**Distance to the site's neighbours and change in volume per atom of point defects in crystals that contain carbon from calculation**

The table below lists the distance to the site's neighbours and change in volume per atom of 8 point defects in crystals that contain carbon, all of which were calculated with PET-OMat-S+D3(BJ) in UPET 0.3.1.

\begin{tabular}{lrrrr}
\hline
crystal & crystal structure & defect & mean distance to neighbours (Å) & change in volume (\%) \\
\hline
SiC3 & R3m & N-doped, −0.75\% biaxial strain in the (0001) plane, cell of 28 atoms & 1.848 & -0.492 \\
LiC & Immm & N-doped, −1.5\% biaxial strain in the (100) plane, cell of 32 atoms & 1.192 & -0.368 \\
CsCSN & Pnma & B-doped, cell of 32 atoms & 1.300 & 0.098 \\
C & I4\_1/amd & 3.12\% B, −1\% biaxial strain in the (001) plane & 1.574 & 0.481 \\
BaCO3 & C2/m & 16.7\% B & 1.385 & 1.001 \\
CaH2CClO3 & C2/m & Br-doped, cell of 32 atoms & 2.178 & 1.260 \\
Si4SnC5 & I-4m2 & 10\% B & 2.067 & 1.749 \\
SiC & P6\_3mc & 25\% Ag & 2.163 & 8.568 \\
\hline
\end{tabular}

As a rule, though not without exceptions, the crystals with a larger change in volume per atom are also those with a larger distance to the site's neighbours. One pair that departs from this trend is B-doped CsCSN and N-doped SiC3. Although the change in volume per atom of B-doped CsCSN is larger (0.098 % compared with -0.492 %), its distance to the site's neighbours of 1.300 Å is smaller than the 1.848 Å found for N-doped SiC3. At the upper end of the distance to the site's neighbours values stands Br-doped CaH2CClO3 with 2.178 Å, and at the lower end stands N-doped LiC with 1.192 Å. Averaged over the 3 crystals that contain silicon, the distance to the site's neighbours comes to 2.026 Å, compared with 1.526 Å for the others.